For 14 single layers that contain selenium, we collect here the mean nearest-neighbour distance and work function as obtained from PBEsol calculations carried out in GPAW.

```
crystal        mean nearest-neighbour distance (Å)  work function (eV)
NbSeS                                       2.4985                5.84
Zr2Ti2Se3S5                                 2.4726                5.57
TiSeS                                       2.4606                5.54
Nb2TeSe2S                                   2.5418                5.38
VPtSe2S2                                    2.4141                5.34
Hf2TiSe6                                    2.5851                5.25
MoSnSe4                                     2.5529                5.22
GaSbSe3                                     2.6654                5.21
AlPTe2Se2                                   2.5566                5.16
Zr2VWSe8                                    2.5538                5.11
Zr2Ti2Te7Se                                 2.7081                4.96
ZrWSe4                                      2.5752                4.92
SrSbSe2F                                    2.5743                4.83
Na2AlGaTe2Se2                               2.6149                3.85
```

Among these crystals, Zr2Ti2Te7Se has the largest mean nearest-neighbour distance, at 2.7081 Å, while VPtSe2S2 has the smallest, at 2.4141 Å. In most cases, a crystal with a larger mean nearest-neighbour distance than another has a smaller work function. An example of an exception is provided by Hf2TiSe6 and Zr2VWSe8. The mean nearest-neighbour distance is larger for Hf2TiSe6 (2.5851 Å) than for Zr2VWSe8 (2.5538 Å), but the work function is larger for Hf2TiSe6, at 5.25 eV against 5.11 eV.